## Band gap and net spin moment per atom of crystals that contain nickel: calculated values

For 7 crystals that contain nickel, the band gap and net spin moment per atom were computed with mBJ in VASP 6.6.1, and the results appear in the table. All crystal structures had been relaxed beforehand using PBEsol. The mean atomic mass in the table was not a result of the calculations. It followed directly from the chemical formula.

| crystal | band gap (eV) | mean atomic mass (u) | net moment per atom (μB) |
|---|---|---|---|
| Ti2MnNiO6 (R3) | 1.704 | 30.5 | 0.700 |
| InNi2SbO6 (R3) | 2.108 | 45.0 | 0.000 |
| TiNiO3 (R3c) | 2.698 | 30.9 | 0.000 |
| TiNiO3 (R-3) | 2.966 | 30.9 | 0.400 |
| Mg2FeNiF8 (Immm) | 3.404 | 26.3 | 0.500 |
| Ni3P2O8 (P2_1/c) | 4.932 | 28.2 | 0.462 |
| NiF2 (rutile) | 6.310 | 32.2 | 0.000 |

Ti2MnNiO6 and TiNiO3 (R-3) had nearly the same mean atomic mass, 30.5 u and 30.9 u, but clearly different net spin moments per atom: 0.700 μB and 0.400 μB. The mean atomic mass and the net spin moment per atom tended to move in opposite directions in this table. One exception was Ti2MnNiO6 compared with Mg2FeNiF8. Its mean atomic mass was higher, at 30.5 u versus 26.3 u, but its net spin moment per atom, at 0.700 μB, was larger than the 0.500 μB of Mg2FeNiF8. Whether every one of these crystals could be made was not something the calculations could answer. Some were known only on paper.